**Crystals of three elements: Young's modulus and maximum zone-centre phonon frequency without LO shift**

Let's look at 7 crystals of three elements. We use SevenNet with SevenNet-l3i5 to calculate their Young's modulus and maximum zone-centre phonon frequency without LO shift, and the table sums them up.

| crystal | structure | Young's modulus (GPa) | max. phonon at Γ, no LO shift (cm⁻¹) |
|---|---|---|---|
| Si4SnC5 | R3m | 283.6 | 887 |
| Ti2TaN3 | Immm | 280.6 | 517 |
| Zr4AlN3 | P6_3/mmc | 204.1 | 463 |
| NiBiO3 | cubic perovskite | 187.9 | 622 |
| Ru3WO8 | Immm | 173.7 | 733 |
| Co4SiGe3 | Cm | 170.2 | 369 |
| KNa2Te3 | P-62m | 17.0 | 129 |

When the maximum zone-centre phonon frequency without LO shift goes up, the Young's modulus mostly goes up with it. One exception shows up with Ru3WO8 and Ti2TaN3: Ru3WO8 has the higher maximum zone-centre phonon frequency without LO shift (733 cm⁻¹ against 517 cm⁻¹), and still its Young's modulus is lower, 173.7 GPa against 280.6 GPa. Si4SnC5 has the highest Young's modulus in the table, 283.6 GPa, and KNa2Te3 has the lowest, 17.0 GPa.